For 13 crystals of space group R-3m, we calculated the net spin moments per atom with PW91, using FLEUR MaX-R8.1, and gathered the results in the table. The crystal structures were relaxed beforehand with PBEsol, a different method from the one used for these values. The mean atomic mass is simply worked out from the formula, not calculated like the other properties.

<table>
<tr><th>crystal</th><th>mean atomic mass (u)</th><th>net moment per atom (μB)</th></tr>
<tr><td>MnTe</td><td>91</td><td>0.00</td></tr>
<tr><td>NiCu</td><td>61</td><td>0.00</td></tr>
<tr><td>Al2Fe3Mo3</td><td>64</td><td>0.22</td></tr>
<tr><td>CoCu5</td><td>63</td><td>0.26</td></tr>
<tr><td>Ga2Fe3Mo3</td><td>74</td><td>0.36</td></tr>
<tr><td>NiPt</td><td>127</td><td>0.48</td></tr>
<tr><td>ErTlTe2</td><td>157</td><td>0.68</td></tr>
<tr><td>ErTlSe2</td><td>132</td><td>0.71</td></tr>
<tr><td>FeCo2Au4</td><td>137</td><td>0.91</td></tr>
<tr><td>Co3Pd</td><td>71</td><td>1.35</td></tr>
<tr><td>FePt</td><td>125</td><td>1.56</td></tr>
<tr><td>FePd</td><td>81</td><td>1.58</td></tr>
<tr><td>Fe2CoNi</td><td>57</td><td>1.75</td></tr>
</table>

The net spin moment per atom barely differs between FePt (1.56 μB) and FePd (1.58 μB), but the mean atomic mass clearly does, at 125 u and 81 u. In this table, net spin moment per atom and mean atomic mass show no clear connection. On average, the net spin moment per atom is 1.06 μB for the 6 crystals that contain iron and 0.50 μB for the others.